Calculations with PBE in Quantum ESPRESSO 7.5 were carried out for 14 point defects in crystals that contain nitrogen, and the resulting change in volume per atom, density of states near the Fermi level and distance to the site's neighbours are collected below.

| crystal | crystal structure | defect | change in volume (%) | DOS within 0.4 eV of the Fermi level (states/eV per atom) | mean distance to neighbours (Å) |
|---|---|---|---|---|---|
| V2CN | P4/mmm | B-doped, cell of 32 atoms | 0.5 | 0.7 | 2.12 |
| Zr2VN3 | P-3m1 | 25% Ti | -4.3 | 0.6 | 2.15 |
| TaNb2CN2 | P3m1 | 25% Bi | 10.4 | 0.5 | 2.83 |
| ZrTiN2 | C2/m | 12.5% Nb | -0.9 | 0.4 | 2.23 |
| Ta2W3N5 | P-6m2 | 20% C | 1.2 | 0.4 | 2.22 |
| Zr2HfTiN4 | Pmm2 | 25% Bi | 5.4 | 0.4 | 2.40 |
| HfTi2CN2 | P3m1 | W-doped, cell of 24 atoms | -1.5 | 0.4 | 2.21 |
| Ta3CN2 | Amm2 | 16.7% Bi | 5.7 | 0.4 | 2.47 |
| Hf3TiCN3 | P4mm | 16.7% Nb | -1.4 | 0.3 | 2.26 |
| ZrHfN2 | P3m1 | 16.7% Ti | -1.7 | 0.3 | 2.21 |
| TaNb2V3N6 | P-6m2 | 16.7% C | 1.0 | 0.3 | 2.20 |
| HfN | NiAs type | S-doped, −3% biaxial strain in the (0001) plane, cell of 36 atoms | 1.7 | 0.3 | 2.38 |
| MoN | P6_3/mmc | 25% Sb | 16.5 | 0.3 | 2.72 |
| NbVN2 | Pmm2 | Ta-doped, cell of 32 atoms | 1.5 | 0.2 | 2.17 |

On the whole, the change in volume per atom is larger where the distance to the site's neighbours is larger, although the tendency is not strict. An exception is seen for Hf3TiCN3 with 16.7% Nb and Ta-doped NbVN2: Hf3TiCN3 with 16.7% Nb has the larger distance to the site's neighbours of the two (2.26 Å against 2.17 Å), yet its change in volume per atom is smaller (-1.4 % against 1.5 %). The change in volume per atom is largest for MoN with 25% Sb, with 16.5 %, and smallest for Zr2VN3 with 25% Ti, with -4.3 %.